## Calculated density of states near the Fermi level and distance to the site's neighbours of point defects in crystals that contain silicon

Calculations with PBE in GPAW gave the density of states near the Fermi level and distance to the site's neighbours of 10 point defects in crystals that contain silicon. These values are collected in the table.

| crystal | crystal structure | defect | DOS within 0.4 eV of the Fermi level (states/eV per atom) | mean distance to neighbours (Å) |
|---|---|---|---|---|
| TiPtSi2 | Pmn2_1 | 25% Ta | 0.441 | 2.7450 |
| Si3C | P-4m2 | 8.33% P | 0.152 | 2.0390 |
| Si2GeC | R3m | 12.5% Al, +0.5% biaxial strain in the (0001) plane | 0.151 | 2.1402 |
| Si3SnPbC3 | – | 8.33% P, sheet | 0.157 | 2.1777 |
| Si6GeSn2C7 | P3m1 | 16.7% V | 0.178 | 1.9950 |
| Si2Ge2C | R3m | Sb-doped, cell of 30 atoms | 0.195 | 2.5795 |
| CoNiSi4 | Pmmn | Pt-doped, cell of 24 atoms | 0.189 | 2.4807 |
| WSi2 | I4/mmm | 11.1% V | 0.186 | 2.5997 |
| Si4GeC3 | Amm2 | 8.33% B | 0.092 | 2.0168 |
| Si2Pb3C3 | – | 16.7% As, sheet | 0.190 | 2.0601 |

The distance to the site's neighbours is largest for TiPtSi2 with 25% Ta and smallest for Si6GeSn2C7 with 16.7% V. The values are 2.7450 Å and 1.9950 Å. Crystals with a larger distance to the site's neighbours mostly have a higher density of states near the Fermi level as well. Si2GeC with 12.5% Al is an exception. Its distance to the site's neighbours is larger than that of Si6GeSn2C7 with 16.7% V, 2.1402 Å against 1.9950 Å. Yet its density of states near the Fermi level is lower, 0.151 states/eV per atom against 0.178 states/eV per atom.